Films with (11-20) faces and their calculated minimum direct gap, electron affinity and ionisation energy

The table below lists the minimum direct gap, electron affinity and ionisation energy of 8 films with (11-20) faces, calculated with HSEsol in VASP 6.6.1. Structural relaxation had been carried out beforehand using PBE.

| crystal | crystal structure | film | minimum direct gap (eV) | electron affinity (eV) | ionisation energy (eV) |
|---|---|---|---|---|---|
| Al2AsP(11-20) | P3m1 | 11.9 Å | 2.32 | 3.71 | 5.983 |
| Cd2SeS(11-20) | P3m1 | 8.6 Å | 2.54 | 4.11 | 6.651 |
| HgCdSe2(11-20) | P3m1 | 8.8 Å | 1.77 | 4.53 | 6.295 |
| GaInAs2(11-20) | R3m | 8.4 Å | 1.52 | 3.87 | 5.385 |
| NaAuTe(11-20) | P6_3/mmc | 7.1 Å | 2.24 | 3.44 | 5.676 |
| Hg2SeS(11-20) | P3m1 | 4.3 Å | 2.24 | 4.00 | 6.240 |
| GeTe(11-20) | R3m | 4.2 Å | 1.22 | 4.05 | 5.018 |
| PbSnS2(11-20) | R-3m | 8.4 Å | 1.79 | 3.34 | 4.999 |

For most of the crystals, a higher ionisation energy goes together with a larger electron affinity. One departure from the trend involves Al2AsP(11-20) and GeTe(11-20): Al2AsP(11-20) has the higher ionisation energy of the two (5.983 eV versus 5.018 eV) but the smaller electron affinity (3.71 eV versus 4.05 eV).